### Calculated values: effective hole mass and band gap of crystals that contain chlorine

Calculations with PBEsol, performed in CP2K, provide the effective hole mass and band gap of the 13 crystals that contain chlorine shown below. The calculations start from structures previously relaxed with r2SCAN.

| crystal | structure | hole mass (mₑ) | band gap (eV) |
|---|---|---|---|
| Rb2Au2I3Cl3 | P1 | 0.19 | 0.37 |
| Rb2Au2ICl5 | P1 | 0.27 | 0.55 |
| Rb2AgSbCl6 | Fm-3m | 0.37 | 1.12 |
| Rb2AgBiCl6 | Fm-3m | 0.40 | 1.58 |
| RbAuCl3 | C2/m | 0.62 | 0.80 |
| Cs2TeI3Cl3 | Fmm2 | 0.83 | 1.61 |
| Rb2YAgCl6 | Fm-3m | 0.86 | 3.41 |
| Cs2InAgCl2F4 | I4/mmm | 1.19 | 1.97 |
| Cs2InAgClF5 | I4mm | 1.37 | 1.79 |
| Rb3W2Cl9 | P6_3/mmc | 1.67 | 1.24 |
| Cs2TeICl5 | I4mm | 1.84 | 2.16 |
| CsLuBr2Cl2 | R3m | 2.11 | 4.15 |
| Rb3Cr2Cl9 | P6_3/mmc | 4.20 | 1.56 |

Among these crystals, Rb3Cr2Cl9 shows the largest effective hole mass (4.20 mₑ), while Rb2Au2I3Cl3 shows the smallest (0.19 mₑ). As a rule, though with some exceptions, the effective hole mass is larger for crystals whose band gap is larger.

The tendency does not hold for Rb2YAgCl6 and Rb3Cr2Cl9: Rb2YAgCl6 has the larger band gap of the two, 3.41 eV against 1.56 eV, but its effective hole mass, 0.86 mₑ, is smaller than that of Rb3Cr2Cl9, 4.20 mₑ. Cs2TeI3Cl3 likewise departs from the trend. Its band gap (1.61 eV) is larger than that of Rb3W2Cl9 (1.24 eV), while its effective hole mass, at 0.83 mₑ, is smaller than the 1.67 mₑ of Rb3W2Cl9. Taken as a group, the 3 crystals that contain gold average 0.36 mₑ in effective hole mass. The others average 1.48 mₑ.

Calculations of this kind do not show whether all of these crystals can be made, and some of them exist only on paper.